# A table of work function, density of states near the Fermi level and surface energy for films with (100) faces

We calculated the work function, density of states near the Fermi level and surface energy for 8 films with (100) faces, using PBE in VASP, and collected the results in the table that follows.

| crystal | crystal structure | film | work function (eV) | DOS within 0.2 eV of the Fermi level (states/eV per atom) | surface energy (J/m²) |
|---|---|---|---|---|---|
| Ca2MgPdPt(100) | Imm2 | 8.7 Å | 3.23 | 0.5 | 0.90 |
| Ti4CS(100) | I-4m2 | 6.7 Å | 3.50 | 0.8 | 1.11 |
| LiFeAs(100) | P4/nmm | 5.7 Å | 4.00 | 0.6 | 1.11 |
| TiMoSi2(100) | Pmn2_1 | 4.0 Å | 4.42 | 0.9 | 1.92 |
| WP2(100) | C2/m | 3.7 Å | 4.70 | 0.6 | 1.48 |
| CoNi3Si4(100) | P2_1/m | 7.7 Å | 5.02 | 0.5 | 1.84 |
| NbReSi4(100) | C2/m | 15.9 Å | 5.08 | 0.4 | 1.93 |
| Ni3Pt(100) | C2/m | 8.5 Å | 5.21 | 1.7 | 1.76 |

Of all the crystals here, the surface energy is highest for NbReSi4(100) (1.93 J/m²) and lowest for Ca2MgPdPt(100) (0.90 J/m²). There is a tendency here: where the surface energy is higher, the work function is usually larger too. An exception is TiMoSi2(100): its surface energy is higher than that of Ni3Pt(100) (1.92 J/m² against 1.76 J/m²), yet its work function is smaller (4.42 eV against 5.21 eV). Averaged over the 3 crystals that contain silicon, the surface energy is 1.90 J/m². For the remaining ones it is 1.27 J/m².